C-axis phonon-limited resistivity at 300 K and formation energy of crystals of space group P6_3/mmc

Using PBEsol as implemented in the unnamed plane-wave code, we obtain the c-axis phonon-limited resistivity at 300 K and formation energy of 8 crystals of space group P6_3/mmc, shown in the table.

```
crystal  c-axis phonon-limited resistivity at 300 K (μΩ cm)  formation energy (eV/atom)
ScP                                                    24.3                      -1.496
NiCu3                                                   3.1                       0.022
Ag3Pd                                                   2.0                      -0.042
ScTi2N                                                 69.2                      -0.973
Ti3GeC2                                                19.4                      -0.948
Ti3AlC2                                                61.7                      -0.847
ZrInNi2                                                20.2                      -0.435
Ni3Sn                                                   6.5                      -0.223
```

The highest formation energy belongs to NiCu3, with 0.022 eV/atom. At the other end, the formation energy of ScP is lowest, with -1.496 eV/atom. In most cases, the crystal with the higher c-axis phonon-limited resistivity at 300 K has the lower formation energy.

NiCu3 departs from this trend: its c-axis phonon-limited resistivity at 300 K is higher than that of Ag3Pd (3.1 μΩ cm against 2.0 μΩ cm), yet its formation energy is higher (0.022 eV/atom against -0.042 eV/atom). Averaged over the 3 crystals that contain nickel, the formation energy is -0.212 eV/atom, compared with -0.861 eV/atom for the rest.